**Computed values for point defects in crystals that contain silicon: maximum gap near the Fermi level, change in volume per atom and distance to the site's neighbours**

For 8 point defects in crystals that contain silicon, the maximum gap near the Fermi level, change in volume per atom and distance to the site's neighbours were calculated with PBEsol, using VASP, and are collected in the table below.

| crystal | crystal structure | defect | max. gap near the Fermi level (eV) | change in volume (%) | mean distance to neighbours (Å) |
|---|---|---|---|---|---|
| SiGe4SnN8 | C2/m | 6.25% C | 0.968 | 0.90 | 2.0312 |
| SiC | zinc blende | 3.7% N | 1.219 | -0.53 | 1.9117 |
| SiGe | R3m | 4.76% P | 0.272 | -0.68 | 2.3569 |
| ZrSiC2 | P6_3mc | 12.5% Sc, +1% biaxial strain in the (0001) plane | 0.908 | -0.06 | 2.1669 |
| Si2GeSnO8 | Pm | 25% Al | 2.327 | 1.95 | 1.9067 |
| Si5SnC6 | R3 | 20% In | 1.975 | 8.42 | 2.1572 |
| Ge2SiN4 | R3m | Cr-doped, cell of 28 atoms | 0.290 | 0.11 | 1.8584 |
| SnSiO4 | P2 | 8.33% Cl | 1.716 | 11.78 | 2.2347 |

The maximum gap near the Fermi level ranges from 0.272 eV for SiGe with 4.76% P to 2.327 eV for Si2GeSnO8 with 25% Al. Crystals with a larger change in volume per atom tend to have a larger maximum gap near the Fermi level as well, though not without exception. Not every pair follows the tendency. Cr-doped Ge2SiN4 has the larger change in volume per atom (0.11 %, compared with -0.53 % for SiC with 3.7% N), yet its maximum gap near the Fermi level is smaller (0.290 eV, compared with 1.219 eV). The 4 crystals that contain tin have a mean maximum gap near the Fermi level of 1.746 eV. For the others, the mean is 0.672 eV.